**Crystals that contain tantalum: formation energy, volume per atom and density**

SevenNet-0 calculations in SevenNet 0.13.0 supplied the formation energy, volume per atom and density of the 18 crystals that contain tantalum in the following table. The mean atomic mass is not a calculated result. It follows directly from the chemical formula.

<table>
<tr><th>crystal</th><th>mean atomic mass (u)</th><th>formation energy (eV/atom)</th><th>volume per atom (Å³)</th><th>density (g/cm³)</th></tr>
<tr><td>TaNb3W4Mo4 (Cm)</td><td>131.6</td><td>-0.17</td><td>16.74</td><td>13.1</td></tr>
<tr><td>TaNb3Mo2 (P-3m1)</td><td>108.6</td><td>-0.18</td><td>17.37</td><td>10.4</td></tr>
<tr><td>HfTa3C4 (Pm-3m)</td><td>96.2</td><td>-0.75</td><td>11.50</td><td>13.9</td></tr>
<tr><td>HfTaC2 (R-3m)</td><td>95.9</td><td>-0.86</td><td>11.84</td><td>13.5</td></tr>
<tr><td>TaCo3Ru3Mo (P-4m2)</td><td>94.6</td><td>-0.07</td><td>13.44</td><td>11.7</td></tr>
<tr><td>TiTaCo2Rh2Ru2 (Pmmm)</td><td>94.3</td><td>-0.35</td><td>13.75</td><td>11.4</td></tr>
<tr><td>HfTaPb2O6 (P4/mmm)</td><td>87.0</td><td>-2.33</td><td>14.04</td><td>10.3</td></tr>
<tr><td>CsTaS3 (P6_3mc)</td><td>82.0</td><td>-1.15</td><td>29.86</td><td>4.6</td></tr>
<tr><td>TaBiO4 (I4_1/a)</td><td>75.7</td><td>-2.24</td><td>13.71</td><td>9.2</td></tr>
<tr><td>TaBiO4 (Cmmm)</td><td>75.7</td><td>-2.15</td><td>14.57</td><td>8.6</td></tr>
<tr><td>TaNb3N4 (Pmm2)</td><td>64.5</td><td>-1.00</td><td>11.06</td><td>9.7</td></tr>
<tr><td>ScTaC2 (R-3m)</td><td>62.5</td><td>-0.76</td><td>12.06</td><td>8.6</td></tr>
<tr><td>TaClO2 (P4/mmm)</td><td>62.1</td><td>-2.36</td><td>18.87</td><td>5.5</td></tr>
<tr><td>Sr3LaTa3O12 (R3m)</td><td>59.8</td><td>-3.11</td><td>13.52</td><td>7.3</td></tr>
<tr><td>LaYTa2O8 (C2)</td><td>59.8</td><td>-3.28</td><td>13.37</td><td>7.4</td></tr>
<tr><td>TaCo2N3 (C2/m)</td><td>56.8</td><td>-0.16</td><td>8.80</td><td>10.7</td></tr>
<tr><td>Ca3Ta2O8 (R-3m)</td><td>46.9</td><td>-2.97</td><td>15.07</td><td>5.2</td></tr>
<tr><td>TaAlO4 (Cmc2_1)</td><td>45.3</td><td>-2.75</td><td>12.24</td><td>6.1</td></tr>
</table>

The formation energy and the density broadly go together: crystals whose formation energy is higher mostly have a higher density. CsTaS3 and LaYTa2O8 do not fit the pattern. With -1.15 eV/atom, CsTaS3 has a higher formation energy than LaYTa2O8 with -3.28 eV/atom, yet the density of CsTaS3 (4.6 g/cm³) is lower than that of LaYTa2O8 (7.4 g/cm³).